For 14 crystals that contain antimony, we calculated the volume per atom, formation energy and density with SevenNet-0+D3(BJ) in SevenNet, and the results are collected in the table below. The column of mean atomic masses follows from the composition alone and required no calculation.

```
crystal,structure,mean atomic mass (u),volume per atom (Å³),formation energy (eV/atom),density (g/cm³)
Sb4SeS3I4,Pm,97.48,29.5,-0.5433,5.48
KNbSb2O6,P4mm,47.15,16.3,-1.7084,4.79
Sb4Te3Se3,Pm,110.68,28.7,-0.2104,6.39
Sb2Te3,Pnma,125.26,31.6,-0.0985,6.58
Sb2S3,Pnma,67.94,22.7,-0.3965,4.96
SbAsO4,P2_1/m,43.45,14.9,-1.3265,4.85
BiSbTe3,R-3m,142.71,32.4,-0.1981,7.31
Sb8Se3S9,Pm,74.98,23.7,-0.3709,5.26
AlGaSbAs,Cm,73.35,25.6,-0.2352,4.76
Bi3SbTe3S3,R3m,122.77,28.4,-0.3103,7.18
Sb2CO5,Imm2,41.94,13.0,-1.2393,5.37
Sb2Te3,C2/m,125.26,30.6,-0.0982,6.79
SbSI,Pnma,93.57,28.9,-0.5603,5.37
Sb2Se3,Pnma,96.09,26.1,-0.3011,6.12
```

Across the table, volume per atom and mean atomic mass broadly rise together. One departure from this trend involves Sb4SeS3I4 and Bi3SbTe3S3: although the volume per atom of Sb4SeS3I4 is larger (29.5 Å³ versus 28.4 Å³), its mean atomic mass, 97.48 u, is lower than that of Bi3SbTe3S3, 122.77 u. The 3 crystals that contain oxygen have a mean volume per atom of 14.7 Å³, compared with 28.0 Å³ for the rest.